**Crystals of the Cu3Au type, with calculated maximum zone-centre phonon frequency without LO shift and elastic constant C12**

Calculated data: maximum zone-centre phonon frequency without LO shift and elastic constant C12 of 8 crystals of the Cu3Au type. Method: r2SCAN. Program: VASP 6.6.1.

```
crystal  max. phonon at Γ, no LO shift (cm⁻¹)  C12 (GPa)
Fe3Pt                                  273.59      211.9
Ni3Ge                                  297.99      166.9
AlPd3                                  232.41      165.0
Cu3Pd                                  243.73      146.9
Fe3Ge                                  297.12      134.8
ThSn3                                  133.02       61.0
YPb3                                   118.76       52.3
LuGa3                                  185.91       51.4
```

A higher elastic constant C12 mostly goes with a higher maximum zone-centre phonon frequency without LO shift in this table. An example that breaks the trend is AlPd3, whose elastic constant C12 of 165.0 GPa is higher than the 134.8 GPa of Fe3Ge, but whose maximum zone-centre phonon frequency without LO shift of 232.41 cm⁻¹ is lower than the 297.12 cm⁻¹ of Fe3Ge. The maximum zone-centre phonon frequency without LO shift of Ni3Ge is 297.99 cm⁻¹, the highest here. The maximum zone-centre phonon frequency without LO shift of YPb3 is 118.76 cm⁻¹, the lowest here.